**On the Debye temperature and formation energy of crystals that contain oxygen**

This section turns to 10 crystals that contain oxygen, whose Debye temperature and formation energy were computed with r2SCAN+rVV10 as implemented in the unnamed plane-wave code and are listed in the table that follows.

| crystal | elastic Debye temperature (K) | formation energy (eV/atom) |
|---|---|---|
| ScAlO3 (R3c) | 807 | −3.601 |
| Ba2ZrGeO6 (Amm2) | 495 | −3.061 |
| Sr2HfPbO6 (Fm-3m) | 451 | −2.785 |
| HfTiPb2O6 (P4mm) | 351 | −2.709 |
| ZrTiPb2O6 (P4mm) | 359 | −2.684 |
| Be3CdO4 (I-42m) | 670 | −2.355 |
| SrSb2O6 (P-31m) | 419 | −2.136 |
| TiSnPb2O6 (P4mm) | 387 | −2.130 |
| WPbO4 (I4_1/a) | 246 | −2.112 |
| SrBi2O6 (P-31m) | 311 | −1.548 |

As a rough tendency, rather than a strict rule, the Debye temperature is lower for those crystals whose formation energy is higher. The comparison between SrSb2O6 and HfTiPb2O6 does not fit this picture. The formation energy of SrSb2O6 is −2.136 eV/atom, higher than the −2.709 eV/atom of HfTiPb2O6, but the Debye temperature of SrSb2O6 is higher, at 419 K compared with 351 K. For the 3 crystals that contain strontium, the formation energy averages −2.156 eV/atom, whereas for the remaining crystals it averages −2.665 eV/atom.